**Crystals that contain tantalum: Poisson's ratio, Debye temperature and mean nearest-neighbour distance**

Below are Poisson's ratio, Debye temperature and mean nearest-neighbour distance of 14 crystals that contain tantalum, calculated with PET-OMat-S using UPET 0.3.1.

| crystal | structure | Poisson's ratio | elastic Debye temperature (K) | mean nearest-neighbour distance (Å) |
|---|---|---|---|---|
| TaCu | R-3m | 0.4191 | 199 | 2.80 |
| TaNbRu2 | P2/m | 0.3440 | 340 | 2.64 |
| TiTaMo2Si4 | Pmm2 | 0.3341 | 401 | 2.57 |
| TaNb4P5 | Amm2 | 0.2394 | 528 | 2.55 |
| TaNb4P5 | C2/m | 0.3608 | 347 | 2.52 |
| TaNi2Si | P4mm | 0.4102 | 268 | 2.46 |
| Ta3Nb3P4N2 | P1 | 0.2858 | 466 | 2.40 |
| Ta2NbW3C6 | Cm | 0.2496 | 563 | 2.22 |
| Ta2Nb2CN3 | P3m1 | 0.2401 | 621 | 2.21 |
| TiTaNb2C2 | P3m1 | 0.3196 | 419 | 2.18 |
| TaVWC2 | R3m | 0.2818 | 484 | 2.12 |
| Ta5NbN6 | Cm | 0.2554 | 545 | 2.09 |
| TaFeO4 | I-4m2 | 0.3664 | 393 | 2.00 |
| Li2TaCo3O8 | R-3m | 0.2916 | 501 | 1.93 |

Ta2Nb2CN3 tops the table in Debye temperature with 621 K, while TaCu sits at the bottom with 199 K. Crystals with a higher Poisson's ratio mostly have a lower Debye temperature.

Ta2NbW3C6 and TaNb4P5 (Amm2) go against this: Ta2NbW3C6 has the higher Poisson's ratio (0.2496 vs 0.2394), yet its Debye temperature is higher (563 K vs 528 K). Mean Debye temperature: 544 K for the 3 crystals that contain nitrogen, 404 K for the others.

Whether every crystal here can actually be made is not something these calculations tell you. Some are purely hypothetical.